**Minimum direct gaps across crystals of two elements**

Below are minimum direct gaps of 13 crystals of two elements. None of the values is measured. They were computed in VASP 6.6.1 with HSE06. Before these calculations, each structure was relaxed with PBEsol. The mean atomic mass is not a calculated result. It follows from the formula.

| crystal | structure | minimum direct gap (eV) | mean atomic mass (u) |
|---|---|---|---|
| Na3N | P6_3/mmc | 0.15 | 20.7 |
| CaTe | rock salt | 3.50 | 83.8 |
| Y2O3 | R-3c | 6.22 | 45.2 |
| InF3 | R-3c | 6.45 | 43.0 |
| WO3 | P2_1/c | 2.56 | 58.0 |
| Si7Ge5 | P3m1 | 1.13 | 46.6 |
| Na3Bi | P6_3/mmc | 0.26 | 69.5 |
| Ba3Pb2 | P4_32_12 | 0.89 | 165.3 |
| HfO2 | P4_2/nmc | 6.43 | 70.2 |
| SiS2 | Pa-3 | 0.17 | 30.7 |
| Sc2O3 | R-3c | 6.22 | 27.6 |
| Si3Ge5 | Pm | 1.01 | 55.9 |
| In2S3 | Cc | 2.66 | 65.2 |

- There is no clear pattern between the minimum direct gap and the mean atomic mass in this data.
- A mean minimum direct gap of 5.36 eV holds for the 4 crystals that contain oxygen. The remaining ones average 1.80 eV.
- The largest minimum direct gap belongs to InF3, at 6.45 eV. The smallest belongs to Na3N, at 0.15 eV.